Here 7 crystals of space group P-3m1 are set side by side by their refractive index, volume per atom and static permittivity. Every value was computed with PBEsol using Quantum ESPRESSO.

```
crystal  long-wavelength refractive index  volume per atom (Å³)  static relative permittivity
ZnBe2N2                             2.455                 7.647                         28.27
Be2CdN2                             2.745                 8.856                         27.99
ScAl3O6                             1.926                 9.733                         14.74
Sc2O3                               2.273                10.807                         25.94
K2SnF6                              1.462                15.453                          9.34
Ba2HN                               2.789                22.103                         21.47
CsRb2I3                             1.848                42.830                          8.22
```

- The volume per atom and the static permittivity tend to pull in opposite directions: where the volume per atom is larger, the static permittivity is usually lower.
- The trend does not always hold. Sc2O3 has a larger volume per atom than ScAl3O6 (10.807 Å³ against 9.733 Å³), yet its static permittivity is higher: 25.94 compared with 14.74.
- At one end of the range stands CsRb2I3, whose volume per atom of 42.830 Å³ is the largest here. At the other end is ZnBe2N2, with 7.647 Å³.